This entry recorded the effective electron mass and band gap of 10 crystals of space group Cm. All values were calculated at the r2SCAN level with VASP.

| crystal | electron mass (mₑ) | band gap (eV) |
|---|---|---|
| LaSc5Al2O12 | 2.90 | 4.365 |
| LuNb2AlO8 | 1.25 | 3.577 |
| Mg3CdS4 | 0.26 | 3.214 |
| ScAlGa4N6 | 0.23 | 2.836 |
| Mg2SiGeSn2O10 | 0.34 | 2.765 |
| Mg2CdGe3O6 | 0.52 | 1.711 |
| ScAl2In3N6 | 0.22 | 1.672 |
| Mg2Cd4Te5S | 0.15 | 1.574 |
| AlGa3Sb2P2 | 0.12 | 0.406 |
| Ge3Sn2Te4Se | 0.18 | 0.317 |

The largest band gap was calculated for LaSc5Al2O12, at 4.365 eV, and the smallest band gap for Ge3Sn2Te4Se, at 0.317 eV. A larger effective electron mass mostly went together with a larger band gap.

The tendency did not hold for Mg2CdGe3O6 and Mg3CdS4. With a larger effective electron mass (0.52 mₑ against 0.26 mₑ), Mg2CdGe3O6 nevertheless had the smaller band gap of the two (1.711 eV against 3.214 eV). A mean band gap of 3.105 eV was found for the 4 crystals that contain oxygen, compared with 1.670 eV for the remainder.